Below are 6 crystals of space group C222 that contain lead, each with its lattice parameter c, density and band gap as calculated with PBE in VASP 6.6.1. PBE tends to underestimate band gaps relative to measurement.

```
crystal,c (Å),density (g/cm³),band gap (eV)
AuPdPb8,6.92,11.055,0.0
ZnCd3PbTe4Se,6.67,5.568,0.3
Si2Ge3Pb,5.89,5.303,0.0
Si4Ge6SnPb,5.80,4.883,0.0
GePb2O6,6.74,4.725,0.7
ZrPb2O6,6.88,4.178,1.5
```

Where the density is higher, the band gap is mostly smaller. The tendency does not hold between ZnCd3PbTe4Se and Si4Ge6SnPb: the density is 5.568 g/cm³ for ZnCd3PbTe4Se and 4.883 g/cm³ for Si4Ge6SnPb, but the band gap is 0.3 eV for ZnCd3PbTe4Se and 0.0 eV for Si4Ge6SnPb, so ZnCd3PbTe4Se has the larger band gap. ZrPb2O6 marks the lower end of the density values with 4.178 g/cm³, and AuPdPb8 the upper end with 11.055 g/cm³.